Table of lattice parameter a and density: crystals of space group Pnma that contain boron

For 8 crystals of space group Pnma that contain boron, the lattice parameter a and density below were computed with PBEsol using Quantum ESPRESSO 7.5. The mean atomic mass follows directly from the formula.

```
crystal  mean atomic mass (u)  a (Å)  density (g/cm³)
TiB                        29  6.058              4.7
LaBO3                      40  5.804              5.4
MnB                        33  5.365              6.7
FeB                        33  5.316              7.2
CoB                        35  5.079              7.7
Ni3B                       47  5.135              8.5
PdB                        59  6.184              9.5
TaNiB2                     65  5.975             11.5
```

The lattice parameter a is largest for PdB, at 6.184 Å, and smallest for CoB, at 5.079 Å. Sorting by lattice parameter a gives no clear order in mean atomic mass.